**Data set: distance to the site's neighbours and change in volume per atom of point defects in crystals that contain potassium**

This data set lists the distance to the site's neighbours and change in volume per atom of 12 point defects in crystals that contain potassium. All values were calculated with MACE-MPA-0 in MACE.

```
crystal   crystal structure                                            defect  mean distance to neighbours (Å)  change in volume (%)
K2TaSbO6             P4/mmm                                           8.33% N                           2.0104                 0.942
KMgAs                P6_3mc                        Sb-doped, cell of 24 atoms                           2.7450                 0.183
K3Ag3As2               R-3m                        Ge-doped, cell of 32 atoms                           2.6065                 0.556
K3SbSe4                 R3c                        Si-doped, cell of 32 atoms                           2.3087                -0.272
KCl               rock salt                        Ba-doped, cell of 32 atoms                           3.1381                 2.840
KIO4                 I4_1/a                        Se-doped, cell of 24 atoms                           1.6849                -0.941
K2MnTe2                Ibam                        Ag-doped, cell of 30 atoms                           2.8909                -0.176
K3LiGe4                Pnma                        Na-doped, cell of 32 atoms                           3.8052                -0.976
RbKH2                P4/mmm                        Na-doped, cell of 32 atoms                           2.7512                -1.635
KI                     Immm  25% Te, −2.25% biaxial strain in the (110) plane                           3.5806                 3.123
K2GeAs2                Ibam                                          12.5% Se                           2.6375                -0.154
K2MnS2                 Ibam                                            25% As                           2.4728                 2.311
```

No consistent link between distance to the site's neighbours and change in volume per atom is apparent in these data.